The table lists the mean nearest-neighbour distance, work function and density of states near the Fermi level of 7 films with (110) faces, calculated with PBE in CP2K 2026.2.

| crystal | crystal structure | film | mean nearest-neighbour distance (Å) | work function (eV) | DOS within 0.2 eV of the Fermi level (states/eV per atom) |
|---|---|---|---|---|---|
| LiPd(110) | CsCl type | 4.2 Å | 2.65 | 3.84 | 0.5 |
| Ti2HgSn(110) | – | 7 Å, Hg at the surface | 2.88 | 4.27 | 1.4 |
| Al4Ni(110) | I4/m | 17.3 Å | 2.55 | 4.30 | 0.5 |
| Hf7Ta2C9(110) | – | 14 Å, Ta at the surface | 2.24 | 4.42 | 0.3 |
| TaNbMo2(110) | Heusler | 9.0 Å | 2.73 | 4.49 | 0.9 |
| W(110) | bcc | 6.7 Å | 2.69 | 4.84 | 0.9 |
| Pt(110) | fcc | 4.2 Å | 2.68 | 5.36 | 2.7 |

The largest mean nearest-neighbour distance belongs to Ti2HgSn(110) (2.88 Å) and the smallest to Hf7Ta2C9(110) (2.24 Å). The mean nearest-neighbour distance and the density of states near the Fermi level tend to rise together. TaNbMo2(110) and Pt(110) go against this: TaNbMo2(110) has the larger mean nearest-neighbour distance (2.73 Å against 2.68 Å), yet its density of states near the Fermi level is lower (0.9 states/eV per atom against 2.7 states/eV per atom). W(110) and Pt(110) have nearly the same mean nearest-neighbour distance (2.69 Å and 2.68 Å) but clearly different densities of states near the Fermi level (0.9 states/eV per atom and 2.7 states/eV per atom).